### Results for crystals that contain aluminium: volume per atom and band gap

We calculated the volume per atom and band gap of 7 crystals that contain aluminium with PBE, running GPAW 26.7.0, and the values are set out in the table below.

| crystal | volume per atom (Å³) | band gap (eV) |
|---|---|---|
| AlInBi2 (P3m1) | 36.40 | 0.000 |
| Y3Al2 (P4_2/mnm) | 25.90 | 0.000 |
| SrAl2Ga2 (P-3m1) | 24.78 | 0.000 |
| Al3AsP2 (Pmm2) | 21.77 | 1.305 |
| Al2GaP3 (Cm) | 21.06 | 1.665 |
| AlCuS2 (I-42d) | 18.87 | 1.624 |
| SrTiAl2O6 (R32) | 10.46 | 1.872 |

In most cases, a crystal with a larger volume per atom than another had a smaller band gap. An exception was found in Al2GaP3 and AlCuS2. Although the volume per atom was larger for Al2GaP3 (21.06 Å³) than for AlCuS2 (18.87 Å³), the band gap of Al2GaP3 was larger: 1.665 eV against 1.624 eV.